# Calculated change in volume per atom and distance to the site's neighbours of antimony-doped crystals

The table below lists the change in volume per atom and distance to the site's neighbours of 9 antimony-doped crystals, as calculated with r2SCAN+SOC in the unnamed plane-wave code.

| crystal | crystal structure | defect | change in volume (%) | mean distance to neighbours (Å) |
|---|---|---|---|---|
| Ag | P6_3/mmc | Sb-doped, cell of 36 atoms | 1.1 | 2.96 |
| Nb3Si | Pm-3n | Sb-doped, cell of 32 atoms | 1.5 | 2.94 |
| Cu2HgSiTe4 | I-42m | Sb-doped, cell of 40 atoms | 2.2 | 2.87 |
| AgPtBi2 | P-3m1 | Sb-doped, cell of 36 atoms | -0.5 | 2.84 |
| CdSe | zinc blende | Sb-doped, cell of 32 atoms | 2.3 | 2.82 |
| Na2Ge3P3 | C2/m | Sb-doped, cell of 48 atoms | 1.2 | 2.64 |
| RuSi | CsCl type | Sb-doped, cell of 32 atoms | 2.5 | 2.61 |
| TiFe4Si3 | P4/mmm | Sb-doped, cell of 32 atoms | 2.8 | 2.46 |
| LiTaO3 | R3c | Sb-doped, cell of 70 atoms | 3.0 | 2.24 |

At one end of the range lies Sb-doped Ag, whose distance to the site's neighbours of 2.96 Å is the largest in the table. At the other end lies Sb-doped LiTaO3, with 2.24 Å. If the crystals are compared pairwise, the one with the larger distance to the site's neighbours mostly has the smaller change in volume per atom. If Sb-doped Nb3Si is compared with Sb-doped AgPtBi2, the tendency is seen to be reversed. The distance to the site's neighbours of Sb-doped Nb3Si (2.94 Å) is larger than that of Sb-doped AgPtBi2 (2.84 Å), whereas its change in volume per atom (1.5 %) is larger than that of Sb-doped AgPtBi2 (-0.5 %). The crystals Sb-doped AgPtBi2 and Sb-doped CdSe have nearly the same distance to the site's neighbours (2.84 Å and 2.82 Å), yet their values of change in volume per atom differ clearly: -0.5 % against 2.3 %.